# Computed elastic constant C44, Grüneisen parameter and density for crystals that contain gallium

For 9 crystals that contain gallium, the table gives the elastic constant C44, Grüneisen parameter and density as obtained from PET-OMAD-S calculations carried out with UPET.

```json
[
  {"crystal": "Li2GaPd (F-43m)", "C44 (GPa)": 49.8, "Grüneisen parameter at 300 K": 1.561, "density (g/cm³)": 5.81},
  {"crystal": "Ga2SbP (P3m1)", "C44 (GPa)": 25.7, "Grüneisen parameter at 300 K": 0.734, "density (g/cm³)": 5.04},
  {"crystal": "YScGaN3 (P3m1)", "C44 (GPa)": 71.8, "Grüneisen parameter at 300 K": 2.159, "density (g/cm³)": 5.87},
  {"crystal": "Ga2BP3 (P3m1)", "C44 (GPa)": 53.0, "Grüneisen parameter at 300 K": 0.620, "density (g/cm³)": 3.94},
  {"crystal": "AlGaNi2 (Heusler)", "C44 (GPa)": 101.6, "Grüneisen parameter at 300 K": 2.318, "density (g/cm³)": 7.54},
  {"crystal": "GaTlAsP (R3m)", "C44 (GPa)": 25.1, "Grüneisen parameter at 300 K": 0.746, "density (g/cm³)": 6.34},
  {"crystal": "Ga2CdSe4 (I-4)", "C44 (GPa)": 28.7, "Grüneisen parameter at 300 K": 0.615, "density (g/cm³)": 5.33},
  {"crystal": "Ga4SbAs3 (P-43m)", "C44 (GPa)": 46.3, "Grüneisen parameter at 300 K": 0.740, "density (g/cm³)": 5.38},
  {"crystal": "GaRu (CsCl type)", "C44 (GPa)": 107.9, "Grüneisen parameter at 300 K": 2.227, "density (g/cm³)": 10.63}
]
```

There is a general tendency in the table for the Grüneisen parameter to be larger when the density is higher. GaTlAsP and Li2GaPd show that the rule can fail. The density is higher for GaTlAsP (6.34 g/cm³) than for Li2GaPd (5.81 g/cm³), whereas the Grüneisen parameter is smaller for GaTlAsP (0.746) than for Li2GaPd (1.561).

The mean Grüneisen parameter is 0.700 for the 3 crystals that contain phosphorus and 1.603 for all other crystals in the table. Of the crystals listed, AlGaNi2 has the largest Grüneisen parameter, 2.318, and Ga2CdSe4 the smallest, 0.615.